For 9 crystals of four elements, the maximum atomic spin moment and density of states near the Fermi level were computed at the LDA level with Quantum ESPRESSO. The values are given in the table. All calculations used structures previously relaxed with PBEsol.

```
crystal      structure  max. spin moment of an atom (μB)  DOS within 0.2 eV of the Fermi level (states/eV per atom)
La2MnFeSi2       P-4m2                               1.2                                                      1.155
MnFe2Ni2Pt3       Cmmm                               3.0                                                      1.002
Fe4Co2NiPd        P4mm                               2.8                                                      0.981
LaCoCuGe2        I-4m2                               0.7                                                      0.769
La2CoCuSb4       P-4m2                               0.5                                                      0.719
Mn3Ni3AsP2         P-6                               2.1                                                      0.640
ZrHf2Cr2N5         R3m                               1.9                                                      0.427
Sr2ZrRuO6         I4/m                               1.0                                                      0.310
TaFePb2O6       P4/mmm                               2.8                                                      0.308
```

No clear relation between the maximum atomic spin moment and the density of states near the Fermi level was found in this table. The 3 crystals that contain manganese had a mean density of states near the Fermi level of 0.932 states/eV per atom, compared with 0.586 states/eV per atom for the others.